# Band gaps of crystals of space group P3m1

The band gaps shown here were obtained from LDA calculations in VASP 6.6.1 for 6 crystals of space group P3m1. The crystal structures used here had been relaxed beforehand with rev-vdW-DF2. The mean atomic mass was not calculated in the runs. It was worked out from the chemical formula.

```
crystal     band gap (eV)  mean atomic mass (u)
B2SbN                 0.0                    39
Al4In2SbN5            0.0                    44
AlGe2SbS5             0.4                    50
GaGe2SbS5             0.2                    55
InGe2SbS5             0.7                    60
Ge2BiAsTe5            0.3                   119
```

- Along the series AlGe2SbS5 0.4 eV, GaGe2SbS5 0.2 eV, InGe2SbS5 0.7 eV, in which one element moved down its group, the band gap did not follow a single direction.
- When the crystals were compared, those with a higher mean atomic mass mostly also had a larger band gap.
- GaGe2SbS5 and AlGe2SbS5 went against this. With 55 u, GaGe2SbS5 had a higher mean atomic mass than AlGe2SbS5, which had 50 u. Even so, the band gap of GaGe2SbS5, 0.2 eV, was smaller than that of AlGe2SbS5, 0.4 eV.
- Averaged over the 3 crystals that contain sulfur, the band gap was 0.4 eV. For the other crystals it was 0.1 eV.